## Crystals of space group Cmcm compared by maximum atomic spin moment, volume per atom and formation energy

The table lists 15 crystals of space group Cmcm with their maximum atomic spin moment, volume per atom and formation energy. All values come from PBE+U calculations run in VASP.

\begin{tabular}{lrrr}
\hline
crystal & max. spin moment of an atom (μB) & volume per atom (Å³) & formation energy (eV/atom) \\
\hline
GdTl4Ni & 7.0 & 24.7 & -0.04 \\
EuCo6Ge6 & 6.7 & 13.8 & -0.24 \\
Gd3AlFe2Ge2 & 7.0 & 20.6 & -0.41 \\
GdFe2SiC & 6.9 & 13.4 & -0.48 \\
Gd2Al9Ir3 & 6.9 & 17.0 & -0.85 \\
Cr2Cd3O7 & 2.2 & 11.8 & -1.63 \\
Ga2InCo3O9 & 3.0 & 10.9 & -1.63 \\
VNiO3F2 & 1.9 & 12.3 & -1.99 \\
Na4LuCrO5 & 2.9 & 13.9 & -2.17 \\
CrPO4 & 2.9 & 10.9 & -2.58 \\
VTl2F5 & 1.9 & 20.8 & -2.67 \\
Cs2CrOF4 & 2.1 & 21.7 & -2.75 \\
KVCdF7 & 1.0 & 15.2 & -2.90 \\
ZrFeAgF7 & 3.8 & 14.6 & -3.06 \\
CsTiCoF7 & 2.8 & 15.9 & -3.18 \\
\hline
\end{tabular}

GdTl4Ni has the highest formation energy here, -0.04 eV/atom. CsTiCoF7 has the lowest, -3.18 eV/atom. Put the formation energy next to the maximum atomic spin moment. Where the formation energy is higher, the maximum atomic spin moment is mostly larger as well. Compare VNiO3F2 with ZrFeAgF7. The formation energy is -1.99 eV/atom for VNiO3F2 and -3.06 eV/atom for ZrFeAgF7. The maximum atomic spin moment is 1.9 μB for VNiO3F2 and 3.8 μB for ZrFeAgF7. So here the trend breaks, since the maximum atomic spin moment of VNiO3F2 is smaller. Here is another exception. VTl2F5 has the higher formation energy, -2.67 eV/atom against -3.18 eV/atom for CsTiCoF7. Still, its maximum atomic spin moment is smaller: 1.9 μB against 2.8 μB. Look at the 4 crystals that contain gadolinium. On average their formation energy is -0.45 eV/atom. For the rest it is -2.25 eV/atom.